**Computed band gap, mean nearest-neighbour distance and ionisation energy for films that contain bismuth**

Calculated values of band gap, mean nearest-neighbour distance and ionisation energy for 9 films that contain bismuth are given below. All runs used PBEsol in GPAW.

| crystal | crystal structure | film | band gap (eV) | mean nearest-neighbour distance (Å) | ionisation energy (eV) |
|---|---|---|---|---|---|
| Na3Bi(0001) | P6_3/mmc | 4.8 Å | 0.215 | 3.100 | 2.79 |
| Ga2BiSb(110) | – | 9 Å, Sb at the surface | 0.300 | 2.682 | 4.46 |
| AgBiS2(11-20) | R-3m | 4.0 Å | 1.260 | 2.415 | 4.75 |
| Al3BiSbAs(11-20) | P3m1 | 8.6 Å | 0.612 | 2.571 | 4.79 |
| AgBi2S3Br(010) | P2_1/m | 10.0 Å | 1.091 | 2.575 | 5.28 |
| Li2LuBiS4(010) | C2/m | 3.8 Å | 2.862 | 2.423 | 5.54 |
| InBiS3(010) | P2_1/m | 3.9 Å | 2.087 | 2.485 | 5.92 |
| NbSi2BiO8(100) | I-4m2 | 6.8 Å | 2.168 | 1.728 | 6.64 |
| BiAsO4(001) | I4_1/a | 8.7 Å | 2.647 | 1.835 | 7.26 |

The table showed a tendency for the band gap to be larger in crystals whose ionisation energy was higher. One case ran the other way: NbSi2BiO8(100), with the higher ionisation energy (6.64 eV against 5.54 eV for Li2LuBiS4(010)), had a band gap of 2.168 eV, smaller than the 2.862 eV of Li2LuBiS4(010). Of the crystals in the table, Li2LuBiS4(010) had the largest band gap (2.862 eV) and Na3Bi(0001) the smallest band gap (0.215 eV).